# Results for point defects in crystals that contain aluminium: change in volume per atom, distance to the site's neighbours and maximum gap near the Fermi level

Listed below are 13 point defects in crystals that contain aluminium with their change in volume per atom, distance to the site's neighbours and maximum gap near the Fermi level. All values were calculated with PBE in GPAW.

| crystal | crystal structure | defect | change in volume (%) | mean distance to neighbours (Å) | max. gap near the Fermi level (eV) |
|---|---|---|---|---|---|
| Al4Te2SeS | Pm | 6.25% Sn, +0.5% biaxial strain in the (100) plane | 1.53 | 2.7435 | 0.47 |
| Al3Ga2SbAs4 | R3m | Cd-doped, cell of 30 atoms | 1.00 | 2.6304 | 0.33 |
| Al4InAs2P3 | R3m | Se-doped, cell of 30 atoms | 1.07 | 2.5841 | 1.22 |
| BaAlSiH | P3m1 | 11.1% P, +0.5% biaxial strain in the (0001) plane | -0.20 | 2.5416 | 0.66 |
| Al2GaAs3 | I-4m2 | 6.67% S | -0.01 | 2.4985 | 1.02 |
| Al2B3As5 | C2 | 16.7% Ge | 5.64 | 2.4830 | 0.77 |
| Al3AsP2 | Cm | Ge-doped, cell of 24 atoms | 0.42 | 2.4781 | 0.74 |
| AlAs | wurtzite | 4.17% Si | 0.04 | 2.4715 | 1.27 |
| AlBAs2 | P-4m2 | 25% Si | 5.72 | 2.4071 | 0.51 |
| Al2InN3 | Cmc2_1 | Hg-doped, cell of 36 atoms | 0.70 | 2.3176 | 1.69 |
| ScAl5N6 | R32 | 16.7% C | 2.83 | 2.0851 | 2.27 |
| AlN | wurtzite | O-doped, cell of 36 atoms | 1.00 | 1.9665 | 3.52 |
| AlH3 | R-3c | Sn-doped, −1.6% biaxial strain in the (0001) plane, cell of 64 atoms | 2.78 | 1.8865 | 1.48 |

The maximum gap near the Fermi level is largest for O-doped AlN (3.52 eV) and smallest for Cd-doped Al3Ga2SbAs4 (0.33 eV). Where the distance to the site's neighbours is larger, the maximum gap near the Fermi level is mostly smaller. Against this tendency, Se-doped Al4InAs2P3 has a larger distance to the site's neighbours than AlBAs2 with 25% Si (2.5841 Å against 2.4071 Å) and still a larger maximum gap near the Fermi level (1.22 eV against 0.51 eV).